Table of shear modulus and mean nearest-neighbour distance for crystals of space group Cm

Listed are 11 crystals of space group Cm and their shear modulus and mean nearest-neighbour distance. The calculations used MACE-MPA-0 and were carried out in MACE.

<table>
<tr><th>crystal</th><th>shear modulus (GPa)</th><th>mean nearest-neighbour distance (Å)</th></tr>
<tr><td>VW2Si4Ge2</td><td>153.60</td><td>2.58</td></tr>
<tr><td>Nb4AsP3</td><td>104.50</td><td>2.53</td></tr>
<tr><td>ZnAlGa3CdO8</td><td>71.02</td><td>1.93</td></tr>
<tr><td>Fe3Co2Ni2</td><td>61.20</td><td>2.43</td></tr>
<tr><td>Al6SbN5</td><td>49.78</td><td>1.94</td></tr>
<tr><td>GdGa2InO6</td><td>45.65</td><td>1.97</td></tr>
<tr><td>La3ScO6</td><td>40.88</td><td>2.23</td></tr>
<tr><td>AlGa7As5N3</td><td>32.18</td><td>2.16</td></tr>
<tr><td>Al3InS6</td><td>29.99</td><td>2.31</td></tr>
<tr><td>Ga2In3As3N2</td><td>26.68</td><td>2.23</td></tr>
<tr><td>MnZnCd2S4</td><td>17.88</td><td>2.43</td></tr>
</table>

The shear modulus does not follow the mean nearest-neighbour distance in any consistent way here. The shear modulus is highest for VW2Si4Ge2, at 153.60 GPa, and lowest for MnZnCd2S4, at 17.88 GPa.